Density, band gap and mean nearest-neighbour distance of crystals that contain lanthanum

Below are 13 crystals that contain lanthanum. For each, density, band gap and mean nearest-neighbour distance were calculated with PW91, using VASP. The band gaps here come from PW91. Such band gaps are usually smaller than measured ones.

```
crystal    structure  density (g/cm³)  band gap (eV)  mean nearest-neighbour distance (Å)
LaAgBiSb      P4/nmm            8.584           0.00                                 3.09
LaAlGe        P4/nmm            5.678           0.00                                 2.88
LaRu2Ge2      I4/mmm            8.446           0.00                                 2.64
LaCu2Si2      I4/mmm            6.186           0.00                                 2.59
LaRu2Si2      I4/mmm            7.319           0.00                                 2.57
LaRu2P2       I4/mmm            7.478           0.00                                 2.52
LaNi2Si2      I4/mmm            6.296           0.00                                 2.52
LaYO3           P3m1            6.031           4.02                                 2.33
LaScO3          P3m1            5.447           3.47                                 2.20
LaLuYScO6         R3            5.611           4.06                                 2.18
Sr2LaRuO6        R-3            5.640           0.26                                 2.13
LaSb5O12        R-3m            5.911           3.06                                 2.04
LaVO4       I4_1/amd            4.541           2.94                                 1.86
```

Where the mean nearest-neighbour distance is larger, the density is mostly higher too. Compare LaAlGe and LaRu2P2. For LaAlGe, the mean nearest-neighbour distance is 2.88 Å, for LaRu2P2 it is 2.52 Å. So the mean nearest-neighbour distance of LaAlGe is larger. But the density of LaAlGe, 5.678 g/cm³, is lower than that of LaRu2P2, 7.478 g/cm³.

LaScO3 and LaSb5O12 likewise do not follow the tendency. For LaScO3, the mean nearest-neighbour distance is 2.20 Å. For LaSb5O12, it is 2.04 Å. The density is 5.447 g/cm³ for LaScO3 and 5.911 g/cm³ for LaSb5O12. So LaScO3 has the larger mean nearest-neighbour distance, but its density is lower. 6 crystals contain oxygen. Their mean density is 5.530 g/cm³. For the others it is 7.141 g/cm³. LaAgBiSb has the highest density in the table, 8.584 g/cm³. The lowest density belongs to LaVO4, with 4.541 g/cm³.